**Table of density and volume per atom for crystals that contain iridium**

The table below lists the density and volume per atom of 17 crystals that contain iridium, calculated with PBE in VASP. The column with the mean atomic mass was not calculated in the simulations but taken from the formula of each crystal.

```
crystal        structure  density (g/cm³)  volume per atom (Å³)  mean atomic mass (u)
PtIrO4              Cmmm             11.2                11.145                    75
Ni3IrSi4          Pmc2_1              7.7                12.892                    60
Ni3IrSi2Ge2         I4mm              9.0                13.165                    71
AlCuIrRu            P4mm             11.9                13.441                    96
HgIrO3              Cmcm             10.9                13.487                    88
IrMoO6            P4/mmm              5.8                13.714                    48
LiAl2Ir          Heusler              7.6                13.772                    63
CoNiIrRuSi8         P2/m              6.2                14.227                    53
IrMoSiGe            Pmm2             11.3                14.302                    97
Li2ScTaIr4          R-3m             14.2                14.768                   126
Pd5IrSi2Ge          Amm2             10.6                14.905                    95
HfCo2RhIr3As4       Amm2             12.8                15.053                   116
CoIrW2Mo4             Pm             13.7                15.204                   125
PdIr3Ge4              Pm             12.5                16.125                   122
Al7Pt4Ir            P2/m              9.2                17.401                    97
LaIr2As2          P4/nmm             11.8                18.985                   135
GaIr2Pb            P-6m2             14.2                19.307                   165
```

The largest volume per atom in the table belongs to GaIr2Pb and the smallest volume per atom to PtIrO4. The volume per atom and the mean atomic mass tend to move together in this table, although not every pair of crystals follows the pattern. One exception is IrMoO6, whose volume per atom of 13.714 Å³ is larger than the 11.145 Å³ of PtIrO4, whilst its mean atomic mass, 48 u, is lower than 75 u. Al7Pt4Ir is another exception. Its volume per atom of 17.401 Å³ is larger than the value of 14.768 Å³ for Li2ScTaIr4, yet its mean atomic mass, 97 u, is lower than that of Li2ScTaIr4 (126 u). Averaged over the 3 crystals that contain oxygen, the volume per atom comes to 12.782 Å³. The other crystals average 15.253 Å³. Measured volumes are usually slightly smaller than those from PBE, and measured densities are correspondingly slightly higher. Keep in mind that these results do not show whether every crystal here can actually be made, and some are known only from calculations.